# A table of band gaps for crystals that contain oxygen

The table below collects the band gaps for 14 crystals that contain oxygen, computed with r2SCAN in Quantum ESPRESSO 7.5. Before any of these calculations, the crystal structures had been relaxed with LDA, which is another method. Unlike the other columns, the mean atomic mass follows from the formula alone.

| crystal | structure | band gap (eV) | mean atomic mass (u) |
|---|---|---|---|
| Si2CO6 | C2 | 7.1 | 18.2 |
| MgO | zinc blende | 4.4 | 20.2 |
| Ca5ZnO6 | P-3m1 | 4.2 | 30.1 |
| MgZnO2 | R-3m | 3.6 | 30.4 |
| NaNbO3 | R3c | 3.2 | 32.8 |
| MgZn2O3 | P3m1 | 1.9 | 33.8 |
| SrTiO3 | cubic perovskite | 2.5 | 36.7 |
| Li2TaNbO6 | R3 | 3.9 | 38.4 |
| Sc2TaNbO8 | P2 | 4.3 | 41.0 |
| MgZn2CdO4 | P4/mmm | 0.8 | 41.4 |
| Zr2HfO6 | Immm | 4.0 | 50.8 |
| Ba2HfTiO6 | Pmm2 | 2.9 | 59.7 |
| Ta2O5 | I4/mmm | 1.8 | 63.1 |
| Ag2O | Pn-3m | 0.3 | 77.2 |

As a rough rule in this table, a higher mean atomic mass goes along with a smaller band gap, with some exceptions. One exception is Zr2HfO6 against MgZn2O3: Zr2HfO6 has the higher mean atomic mass (50.8 u against 33.8 u), yet its band gap is larger, 4.0 eV against 1.9 eV. If you put Sc2TaNbO8 next to MgZnO2, you see the tendency fail again. The mean atomic mass of Sc2TaNbO8 is higher (41.0 u against 30.4 u), but its band gap (4.3 eV) is larger than that of MgZnO2 (3.6 eV). Of all the crystals here, Si2CO6 gives the largest band gap, 7.1 eV, and Ag2O the smallest band gap, 0.3 eV. Look at Sc2TaNbO8 and MgZn2CdO4. Their mean atomic mass is nearly the same (41.0 u, 41.4 u), but the band gap is not: 4.3 eV for Sc2TaNbO8, 0.8 eV for MgZn2CdO4.